**Minimum direct gap and Poisson's ratio across a set of crystals that contain strontium**

Below, 21 crystals that contain strontium are compared by their minimum direct gap and Poisson's ratio, each calculated with PBE as implemented in the unnamed plane-wave code.

| crystal | minimum direct gap (eV) | Poisson's ratio |
|---|---|---|
| SrSn3Te4 (Pm-3m) | 0.252 | 0.2552 |
| Sr6GaN5 (P6_3/mcm) | 0.306 | 0.3005 |
| SrHgPI (Pmm2) | 0.977 | 0.2518 |
| SrMn2O4 (I4_1/a) | 1.225 | 0.3294 |
| SrSn2PbO6 (P4/mmm) | 1.921 | 0.2566 |
| SrCeO3 (P3m1) | 1.940 | 0.3821 |
| SrTiO3 (cubic perovskite) | 2.200 | 0.2365 |
| Ba3SrO4 (Pm-3m) | 2.207 | 0.2727 |
| Sr2HfPbO6 (Fm-3m) | 2.324 | 0.2851 |
| SrCaTi2O6 (Pmm2) | 2.415 | 0.2544 |
| BaSrHfTiO6 (F-43m) | 2.482 | 0.2491 |
| Sr2SiN2Cl2 (C2/m) | 3.095 | 0.3172 |
| SrCaZr2O6 (Cmmm) | 3.364 | 0.2459 |
| SrHf2PbO6 (Pmm2) | 3.367 | 0.3081 |
| Sr3LiSbO6 (R-3c) | 3.501 | 0.2725 |
| BaSrZr2O6 (Pmm2) | 3.538 | 0.2682 |
| SrZrO3 (cubic perovskite) | 3.635 | 0.2554 |
| Ba2SrHf3O9 (P4/mmm) | 3.839 | 0.2419 |
| Sr4Hf3O10 (I4/mmm) | 3.882 | 0.2529 |
| SrPbCl4 (R-3m) | 4.148 | 0.3466 |
| SrWO4 (I4_1/amd) | 4.550 | 0.3344 |

The Poisson's ratio spans from 0.2365 for SrTiO3 up to 0.3821 for SrCeO3. We find no consistent pattern linking the Poisson's ratio to the minimum direct gap in this table. A close match in Poisson's ratio does not guarantee a similar minimum direct gap. For SrSn3Te4 and SrCaTi2O6, the Poisson's ratio is 0.2552 and 0.2544, while the minimum direct gap is 0.252 eV and 2.415 eV. On average, the Poisson's ratio comes to 0.2467 for the 3 crystals that contain titanium and to 0.2876 for the others.

These calculations cannot show whether all of the crystals here can be made, and a few of them exist only on paper so far.